For 9 films that contain antimony, the work function and density of states near the Fermi level were calculated with PBEsol in PySCF 2.15.1, and the results are collected in the following table.

| crystal | crystal structure | film | work function (eV) | DOS within 0.2 eV of the Fermi level (states/eV per atom) |
|---|---|---|---|---|
| Os3Sb4P2(100) | – | 9 Å, P at the surface | 5.0 | 0.5 |
| InPt4Sb(010) | C2/m | 4.0 Å | 4.9 | 0.5 |
| CdSnSb2(11-20) | P3m1 | 6.9 Å | 4.8 | 0.7 |
| Os3Sb4As2(100) | – | 9 Å, As at the surface | 4.8 | 0.6 |
| PtSb2(001) | Pa-3 | 9.7 Å | 4.7 | 0.3 |
| Ru3SbP2(100) | – | 8 Å, Sb at the surface | 4.4 | 0.8 |
| Os3Bi2Sb4(100) | – | 9 Å, Bi at the surface | 4.4 | 0.7 |
| SnSb(100) | I-4m2 | 6.0 Å | 4.1 | 0.5 |
| LaInRh2Sb(100) | I4mm | 6.6 Å | 3.6 | 0.5 |

Of all entries, the work function of Os3Sb4P2(100) is the largest, with 5.0 eV. The work function of LaInRh2Sb(100) is the smallest, with 3.6 eV. The work function and the density of states near the Fermi level do not appear to be related in any clear way for the crystals listed here.